Calculated Fermi velocity and density of states near the Fermi level of crystals of space group P3m1

Using PBEsol calculations run in GPAW, the Fermi velocity and density of states near the Fermi level were determined for 6 crystals of space group P3m1. The results are shown below. Before these calculations, the structures were relaxed with a different method, PBE. The column for the mean atomic mass requires no calculation, as its values are determined by the chemical formula alone.

```
crystal   mean Fermi velocity (×10⁵ m/s)  DOS within 0.2 eV of the Fermi level (states/eV per atom)  mean atomic mass (u)
PdPtPbSb                            7.29                                                       0.48                 157.6
TaNbN2                              3.27                                                       0.25                  75.5
InBAs2                              4.00                                                       0.17                  68.9
Ni2BrN                              2.26                                                       1.01                  52.8
AlCo2Cu                             2.69                                                       0.86                  52.1
NbSiC2                              3.00                                                       0.60                  36.3
```

Sorting the crystals by density of states near the Fermi level reveals a general tendency for the Fermi velocity to be lower where the density of states near the Fermi level is higher. A counterexample is provided by PdPtPbSb, whose density of states near the Fermi level of 0.48 states/eV per atom is higher than the 0.25 states/eV per atom of TaNbN2, while its Fermi velocity of 7.29 ×10⁵ m/s is higher than that of TaNbN2, which is 3.27 ×10⁵ m/s.